Net spin moments per atom of crystals of space group P-6m2

This table contains 11 crystals of space group P-6m2. Their net spin moments per atom were computed with LDA in SIESTA 5.4.2. The crystal structures had previously been relaxed with PBE+D3(BJ). The mean atomic mass is not a result of the calculations but follows from the chemical formula.

| crystal | net moment per atom (μB) | mean atomic mass (u) |
|---|---|---|
| MoSbF | 0.324 | 78.9 |
| V3ReSe4S4 | 0.171 | 65.3 |
| NbVTe4 | 0.129 | 109.0 |
| MoAsF | 0.113 | 63.3 |
| MoPF | 0.097 | 48.6 |
| VMoSe2S2 | 0.086 | 61.5 |
| ReMoSe2S2 | 0.047 | 84.0 |
| TiVMo2S8 | 0.023 | 45.6 |
| ReWSe4 | 0.018 | 114.3 |
| TiReS4 | 0.000 | 60.4 |
| NbReS4 | 0.000 | 67.9 |

The net spin moment per atom increases at every step of the series MoPF 0.097 μB, MoAsF 0.113 μB, MoSbF 0.324 μB, in which a single element moves down its group. In the present data, the net spin moment per atom and the mean atomic mass are not related in any evident way. The 3 crystals that contain fluorine have a mean net spin moment per atom of 0.178 μB, against 0.059 μB for the remaining ones.